Crystals that contain lithium: density of states near the Fermi level, maximum zone-centre phonon frequency without LO shift, Drude plasma energy and product of resistivity and mean free path

Using the unnamed code with PBEsol, we computed the density of states near the Fermi level, maximum zone-centre phonon frequency without LO shift, Drude plasma energy and product of resistivity and mean free path of 6 crystals that contain lithium. The table gives the values.

```
crystal    structure  DOS within 0.2 eV of the Fermi level (states/eV per atom)  max. phonon at Γ, no LO shift (cm⁻¹)  Drude plasma energy (eV)  resistivity × mean free path (×10⁻¹⁶ Ω m²)
LiAg       CsCl type                                                      0.293                                   338                      7.68                                       9.424
Li2Mg    cubic Laves                                                      0.522                                   492                      6.59                                       9.439
LiGaSb      P6_3/mmc                                                      0.206                                   318                      5.41                                      17.872
LiPt5         P6/mmm                                                      0.674                                   253                      5.08                                      10.330
LiHf2         I4/mmm                                                      0.556                                   374                      3.82                                      16.242
Li2TiAl      Heusler                                                      0.573                                   473                      3.47                                      14.438
```

In this table, the maximum zone-centre phonon frequency without LO shift and the product of resistivity and mean free path showed no clear relation to each other.